## Table of computed elastic constant C33, Young's modulus and minimum optical phonon frequency for crystals that contain indium

Calculations with PET-OMat-S in UPET provided the elastic constant C33, Young's modulus and minimum optical phonon frequency of the 9 crystals that contain indium collected in the following table.

```
crystal,structure,C33 (GPa),Young's modulus (GPa),min. optical phonon at Γ (cm⁻¹)
In4CuAu,I422,79.54,12.9,32.56
La2Ga5In5Co,I-4m2,68.37,26.9,24.45
In4CoCu7,P-3m1,172.76,47.8,23.57
GaInSbN,R3m,110.80,56.7,56.73
InCo2Ni,I4/mmm,168.09,124.6,130.68
LaInN2,P4/mmm,189.02,150.4,-207.27
InFe2Rh3,P-3m1,258.92,165.9,115.41
Cr2InBiO6,R3,190.14,165.9,113.58
AlGaInN3,P4mm,230.35,225.3,66.65
```

Of all the entries, InFe2Rh3 shows the highest elastic constant C33 (258.92 GPa), while La2Ga5In5Co shows the lowest elastic constant C33 (68.37 GPa). As a rule, though with some deviations, the crystals whose elastic constant C33 is higher are also those whose Young's modulus is higher. One deviation concerns In4CuAu and La2Ga5In5Co. The elastic constant C33 is higher for In4CuAu, at 79.54 GPa against 68.37 GPa, but the Young's modulus of In4CuAu, 12.9 GPa, is lower than that of La2Ga5In5Co, 26.9 GPa.

Negative entries in the phonon table represent imaginary frequencies. Such frequencies show that the structure, as given, is not stable.